### Calculated longitudinal speed of sound, Poisson's ratio and elastic constant C44 of crystals with the zinc-blende structure

For 10 crystals with the zinc-blende structure, we calculated the longitudinal speed of sound, Poisson's ratio and elastic constant C44 with AM05 as implemented in SIESTA.

```
crystal  longitudinal speed of sound (km/s)  Poisson's ratio  C44 (GPa)
BP                                    11.29             0.14     183.46
GaP                                    6.16             0.23      67.57
AlP                                    7.90             0.27      59.38
InSb                                   3.56             0.28      27.52
InP                                    4.80             0.28      43.45
InAs                                   4.03             0.29      34.91
InN                                    5.29             0.32      75.98
HgS                                    3.56             0.37      29.44
CuBr                                   3.48             0.39      16.53
AgBr                                   2.71             0.44       7.09
```

AgBr shows the highest Poisson's ratio, 0.44. At the other end, BP has the lowest Poisson's ratio, 0.14. In most cases, the crystals with the higher longitudinal speed of sound have the lower Poisson's ratio. InN and InSb run against this tendency. InN has the higher longitudinal speed of sound of the two (5.29 km/s against 3.56 km/s), yet its Poisson's ratio is higher (0.32 against 0.28). Moving one element down its group gives the series InN 0.32, InP 0.28, InAs 0.29, InSb 0.28, and the Poisson's ratio shows no steady trend.